Crystals that contain silver and their calculated minimum direct gap, density and mean nearest-neighbour distance

The table summarizes the minimum direct gap, density and mean nearest-neighbour distance computed for 6 crystals that contain silver, using the SCAN0 method as implemented in VASP 6.6.1. Unlike the other quantities, the mean atomic mass is fixed by the chemical formula and requires no calculation.

| crystal | minimum direct gap (eV) | density (g/cm³) | mean atomic mass (u) | mean nearest-neighbour distance (Å) |
|---|---|---|---|---|
| Cu2AgPSe4 (I-42m) | 2.40 | 5.61 | 73 | 2.32 |
| Li2AgPSe4 (I-42m) | 3.74 | 4.26 | 59 | 2.33 |
| AgAu2PSe4 (I-42m) | 1.18 | 7.35 | 106 | 2.37 |
| LiAgS (half-Heusler) | 2.27 | 4.65 | 49 | 2.57 |
| LiAgSe (half-Heusler) | 1.75 | 5.56 | 65 | 2.66 |
| LiAgTe (half-Heusler) | 2.02 | 5.99 | 81 | 2.79 |

Crystals with a larger minimum direct gap tend to show a lower density. One counterexample is found in Cu2AgPSe4, whose minimum direct gap is larger than that of LiAgS (2.40 eV against 2.27 eV) while its density is higher (5.61 g/cm³ against 4.65 g/cm³).